# Computed lattice parameter a and density, crystals of space group P6_3mc that contain tellurium

The table lists the lattice parameter a and density of 8 crystals of space group P6_3mc that contain tellurium, calculated with MACE-MPA-0 in MACE.

| crystal | a (Å) | density (g/cm³) |
|---|---|---|
| HgZnTe2 | 4.5443 | 6.503 |
| HgCdTe2 | 4.7090 | 6.390 |
| MgHgTe2 | 4.6826 | 5.560 |
| ZnCd2Te3 | 4.5866 | 5.413 |
| ZnTe | 4.3884 | 5.363 |
| MgZn2Te3 | 4.4609 | 4.723 |
| Li2Fe3TeO8 | 6.0517 | 4.624 |
| Mg3Te2Se | 4.4956 | 3.524 |

The lattice parameter a ranges from 4.3884 Å for ZnTe to 6.0517 Å for Li2Fe3TeO8. Across these crystals, the lattice parameter a varies without a clear dependence on the density. A mean lattice parameter a of 4.4950 Å holds for the 4 crystals that contain zinc. The rest average 4.9847 Å.